The following table lists 7 crystals that contain selenium together with their band gaps, values that were obtained from revPBE+D3 calculations carried out in SIESTA 5.4.2. The calculations start from crystal structures that had already been relaxed with PBE+D3(BJ). Unlike the other columns, the mean atomic mass is not calculated but simply follows from the formula of each crystal.

\begin{tabular}{lrrr}
\hline
crystal & structure & band gap (eV) & mean atomic mass (u) \\
\hline
Ga2SeS & P3m1 & 1.302 & 62.62 \\
Ga8Se5S3 & Cm & 1.234 & 65.55 \\
GaSe & P6\_3/mmc & 1.042 & 74.35 \\
Sn3Se2S4 & P-3m1 & 0.889 & 71.37 \\
In2SeS & R3m & 0.565 & 85.17 \\
Bi4SeS5 & Pm & 0.542 & 107.52 \\
InSe & R3m & 0.369 & 96.90 \\
\hline
\end{tabular}

On the whole, crystals with a larger band gap tend to have a lower mean atomic mass, although the tendency is not without exceptions. The comparison between GaSe and Sn3Se2S4 does not fit this picture. The band gap of GaSe is 1.042 eV, larger than the 0.889 eV of Sn3Se2S4, but the mean atomic mass of GaSe is higher, at 74.35 u compared with 71.37 u.

The largest band gap in the table is found for Ga2SeS, namely 1.302 eV, and the smallest for InSe, namely 0.369 eV. The mean band gap is 1.193 eV among the 3 crystals that contain gallium and 0.591 eV among those that do not.